Calculations with PBE in ABINIT 10.8.3 gave the minimum direct gaps of 7 crystals that contain nitrogen shown in the table. Mean atomic masses are obtained from the formulas and are independent of the calculations.

```
crystal             minimum direct gap (eV)  mean atomic mass (u)
Sc3Al2BN6 (P3m1)                       2.72                    24
Zn2SiGeN4 (P2_1)                       2.56                    36
ScAlGaInN4 (Cm)                        2.00                    39
Ba2Hf2H3N3 (P-4m2)                     1.86                    68
ScGaIn2N4 (Cmmm)                       0.51                    50
Y3AlIn2N6 (P4mm)                       0.50                    51
AlGa2P2N (Cm)                          0.45                    40
```

A larger minimum direct gap mostly goes with a lower mean atomic mass. One exception: minimum direct gap is 1.86 eV for Ba2Hf2H3N3 and 0.45 eV for AlGa2P2N, while mean atomic mass is 68 u for Ba2Hf2H3N3 and 40 u for AlGa2P2N, so the mean atomic mass of Ba2Hf2H3N3 is higher despite its larger minimum direct gap. For the 3 entries that contain gallium, the mean minimum direct gap is 0.99 eV. It is 1.91 eV for all other entries.